**Point defects in crystals that contain lithium: calculated distance to the site's neighbours and change in volume per atom**

Using VASP 6.6.1 at the PBEsol level, we have calculated the distance to the site's neighbours and change in volume per atom of 11 point defects in crystals that contain lithium. The results are collected in the table below.

```
crystal   crystal structure                                                             defect  mean distance to neighbours (Å)  change in volume (%)
NaLiCrO4               Cmcm                                         Ta-doped, cell of 28 atoms                            1.856                 3.103
Li7BiO6                  R3                                         Cl-doped, cell of 28 atoms                            2.406                 7.818
Li2WO4               spinel                                         Ta-doped, cell of 28 atoms                            1.861                 0.398
Li3PO4               Pmn2_1                                                           16.7% Mn                            2.102                 3.126
LiFeAs               P4/nmm                                         Ni-doped, cell of 24 atoms                            2.635                −3.201
LiSbTe2             P-42_1m                                         Br-doped, cell of 32 atoms                            2.983                 0.232
LiMgVO4                Cmcm                                         Zn-doped, cell of 28 atoms                            1.982                 0.922
LiV2O5                 Pnma                                          W-doped, cell of 32 atoms                            1.819                 0.411
LiNbO3                  R3c                                         Sb-doped, cell of 40 atoms                            2.251                 4.541
LiH                  I4/mmm  Pb-doped, −1% biaxial strain in the (001) plane, cell of 54 atoms                            2.313                 6.243
LiMnF3                  R-3                                         Ni-doped, cell of 40 atoms                            2.150                 1.499
```

Of the crystals considered, Cl-doped Li7BiO6 has the largest change in volume per atom, at 7.818 %, whereas Ni-doped LiFeAs has the smallest, at −3.201 %. No clear relationship between the change in volume per atom and the distance to the site's neighbours emerges from this table.